Crystals that contain iridium: bulk modulus and elastic constant C33 from calculations

For 8 crystals that contain iridium we calculated the bulk modulus and elastic constant C33 with MACE-MPA-0 in MACE, and the table collects the results.

```
crystal     structure  bulk modulus (GPa)  C33 (GPa)
CoPdIr2Si8       R-3m               166.5        248
CoIrRuSi6        I4mm               171.3        210
CoIr2Si6        P-3m1               175.7        253
Al3CuPtIr        P4mm               185.1        224
GaIr3Ge2       P6/mmm               187.9        335
Nb2Co3Ir3       P-4m2               287.2        434
TaIr6SiGe         P-6               298.2        422
IrRu7           P-6m2               363.5        637
```

In general, a higher bulk modulus comes with a higher elastic constant C33 in this table, with some exceptions. CoIrRuSi6 and CoPdIr2Si8 go against the trend. CoIrRuSi6 has the higher bulk modulus of the two (171.3 GPa versus 166.5 GPa), but its elastic constant C33 of 210 GPa is lower than the 248 GPa we get for CoPdIr2Si8. Averaged over the 4 crystals that contain silicon, the elastic constant C33 is 283 GPa. Over the remaining crystals it is 408 GPa. Of all the crystals here, IrRu7 has the highest elastic constant C33, at 637 GPa, and CoIrRuSi6 has the lowest, at 210 GPa.